The maximum shift of a host atom, outward shift of the neighbours, maximum atomic spin moment and maximum gap near the Fermi level listed here for 16 zinc vacancies in crystals that contain oxygen are calculated values. We obtained them with r2SCAN in the unnamed code.

```
crystal    crystal structure                                      defect  max. shift of a host atom (Å)  mean outward shift of neighbours (Å)  max. spin moment of an atom (μB)  max. gap near the Fermi level (eV)
ZnCr2O4             I4_1/amd                Zn vacancy, cell of 27 atoms                            0.1                                   0.1                              2.34                                 2.3
ZnGa2O4               spinel                Zn vacancy, cell of 27 atoms                            0.1                                   0.1                              0.44                                 2.5
ScZn3GaO6                R3m  Zn vacancy (site 3 of 3), cell of 32 atoms                            0.3                                   0.3                              0.44                                 2.2
MgZn2O3                 Pmm2  Zn vacancy (site 1 of 3), cell of 23 atoms                            0.3                                   0.2                              0.39                                 1.8
MgZn7O8                 Amm2  Zn vacancy (site 2 of 4), cell of 31 atoms                            0.2                                   0.2                              0.38                                 1.4
MgZnSn2O6                 R3                Zn vacancy, cell of 39 atoms                            0.2                                   0.2                              0.37                                 2.7
Mg2Zn3O5                 R3m  Zn vacancy (site 2 of 3), cell of 29 atoms                            0.2                                   0.2                              0.37                                 1.9
Mg2Zn5O7                 R3m  Zn vacancy (site 3 of 5), cell of 41 atoms                            0.2                                   0.2                              0.36                                 1.5
Mg2ZnHgO4               Amm2                Zn vacancy, cell of 31 atoms                            1.3                                   0.6                              0.34                                 1.2
Zn3TeO6                   R3  Zn vacancy (site 1 of 3), cell of 39 atoms                            0.2                                   0.1                              0.25                                 1.8
Mg2ZnO3                P-3m1                Zn vacancy, cell of 23 atoms                            0.1                                   0.1                              0.23                                 4.2
Zn2SiO4                I-42d                Zn vacancy, cell of 27 atoms                            0.1                                   0.1                              0.20                                 3.5
MgZnSiO4                Imma                Zn vacancy, cell of 27 atoms                            0.1                                   0.1                              0.20                                 3.4
MgZnO2                  P3m1  Zn vacancy (site 1 of 3), cell of 47 atoms                            0.1                                   0.1                              0.19                                 3.0
Zn2SnO4               spinel                Zn vacancy, cell of 27 atoms                            0.2                                   0.2                              0.18                                 1.0
ZnCO3                   R-3c                Zn vacancy, cell of 39 atoms                            0.2                                   0.1                              0.08                                 4.5
```

The maximum gap near the Fermi level ranges from 1.0 eV for the Zn vacancy in Zn2SnO4 to 4.5 eV for the Zn vacancy in ZnCO3. Across the table, a larger outward shift of the neighbours tends to go with a smaller maximum gap near the Fermi level. The Zn vacancy in MgZnSn2O6 and the Zn vacancy in Zn3TeO6 go against this tendency. The Zn vacancy in MgZnSn2O6 has the larger outward shift of the neighbours of the two (0.2 Å against 0.1 Å), yet its maximum gap near the Fermi level (2.7 eV) is larger than that of the Zn vacancy in Zn3TeO6 (1.8 eV). Likewise, the outward shift of the neighbours of the Zn vacancy in ScZn3GaO6 (0.3 Å) is larger than the outward shift of the neighbours of the Zn vacancy in MgZn7O8 (0.2 Å), whereas the maximum gap near the Fermi level of the Zn vacancy in ScZn3GaO6 (2.2 eV) is larger than that of the Zn vacancy in MgZn7O8 (1.4 eV).